### Computed lattice parameter a, elastic constant C33, shear modulus and elastic constant C44 of crystals of space group P6_3mc that contain selenium

We calculate the lattice parameter a, elastic constant C33, shear modulus and elastic constant C44 of 6 crystals of space group P6_3mc that contain selenium with LDA, using CP2K 2026.2, and collect the results in the table below.

| crystal | a (Å) | C33 (GPa) | shear modulus (GPa) | C44 (GPa) |
|---|---|---|---|---|
| In2TeSe | 4.131 | 35.66 | 13.37 | 7.76 |
| Al2TeSe | 3.875 | 33.33 | 16.85 | 7.73 |
| GaInSeS | 3.766 | 40.34 | 18.66 | 9.55 |
| ZnHgSe2 | 4.109 | 110.92 | 20.45 | 18.73 |
| SnSe2 | 3.806 | 33.31 | 22.10 | 13.25 |
| MoTeSe | 3.390 | 55.03 | 36.27 | 20.79 |

In2TeSe gives the largest lattice parameter a, 4.131 Å. At the other end, MoTeSe gives 3.390 Å. In most cases a higher shear modulus comes with a smaller lattice parameter a. A comparison of ZnHgSe2 and Al2TeSe runs against this tendency. ZnHgSe2 has the higher shear modulus of the two (20.45 GPa against 16.85 GPa), while its lattice parameter a (4.109 Å) is larger than that of Al2TeSe (3.875 Å).